# Longitudinal speed of sound, Debye temperature and minimum optical phonon frequency of crystals that contain zirconium

The longitudinal speed of sound, Debye temperature and minimum optical phonon frequency shown for these 14 crystals that contain zirconium come from rigid-ion Morse calculations run in LAMMPS.

```
crystal                    longitudinal speed of sound (km/s)  elastic Debye temperature (K)  min. optical phonon at Γ (cm⁻¹)
ZrSi2GeO8 (C2)                                            2.6                            255                             74.5
ZrSiO4 (F-43m)                                            7.9                            344                             75.1
ZrCoO3 (R-3)                                              6.3                            460                            136.3
Ba3ZrSn2O9 (Cmmm)                                         6.5                            510                             95.3
BaSr2Zr3O9 (P4/mmm)                                       7.5                            579                             68.6
Mg4ZrGeO8 (C2/m)                                          7.6                            591                            156.6
SrSc2ZrO6 (Pmc2_1)                                        7.7                            592                             96.7
SrZrO3 (cubic perovskite)                                 7.8                            598                             93.1
Sc2ZrO5 (Cmc2_1)                                          8.4                            607                            116.3
ZrSi2O6 (C2/c)                                            7.9                            634                            139.3
Zr3GeO8 (P2/m)                                            8.8                            679                            -26.8
Zr2TiSiO8 (I-4)                                           8.7                            689                            140.0
ZrGeO4 (Pmmm)                                             8.8                            692                            -97.0
ZrGeO4 (P2_1/c)                                           8.8                            730                            166.2
```

In this table, the minimum optical phonon frequency and the Debye temperature show no clear relation. Of the crystals listed, ZrGeO4 (P2_1/c) has the highest minimum optical phonon frequency, at 166.2 cm⁻¹, and ZrGeO4 (Pmmm) the lowest, at -97.0 cm⁻¹. A negative phonon frequency in this table represents an imaginary mode. The structure with such a mode is not stable in its present form.